### Point defects in crystals that contain arsenic and their maximum atomic spin moment and density of states near the Fermi level

Here we collect the maximum atomic spin moment and density of states near the Fermi level of 12 point defects in crystals that contain arsenic. The values come from calculations with PBEsol, run in Quantum ESPRESSO.

```
crystal	crystal structure	defect	max. spin moment of an atom (μB)	DOS within 0.4 eV of the Fermi level (states/eV per atom)
AlGaAsN	P3m1	Fe-doped, cell of 32 atoms	1.66	0.210
LiMnAs	P4/nmm	Mn-on-As antisite, cell of 24 atoms	3.18	0.480
Na2Mn2AsP	P4mm	O-doped, cell of 24 atoms	1.83	0.564
BaTi2As2O	P4/mmm	Mn-doped, cell of 24 atoms	2.49	0.581
Na2ZnFeAs2	P-4m2	Fe-on-As antisite, cell of 24 atoms	2.61	0.592
Mn3CuAs2	P4mm	12.5% P	2.99	0.623
CaFe2AsP	I4mm	P vacancy, cell of 24 atoms	1.66	0.682
Mn3Ni3AsP2	P-6	16.7% Bi	2.53	0.684
BaRu2As2	I4/mmm	25% Cr	2.18	0.685
CaCo2As2	I4/mmm	As vacancy, cell of 24 atoms	0.49	0.767
Fe4SbAs	P4mm	As interstitial, cell of 25 atoms	2.47	0.920
Fe2As	P4/nmm	Zn-doped, cell of 24 atoms	2.01	1.013
```

The Mn-on-As antisite in LiMnAs has the largest maximum atomic spin moment in the table, 3.18 μB. The As vacancy in CaCo2As2 has the smallest, 0.49 μB. There is no clear trend between the density of states near the Fermi level and the maximum atomic spin moment among these crystals.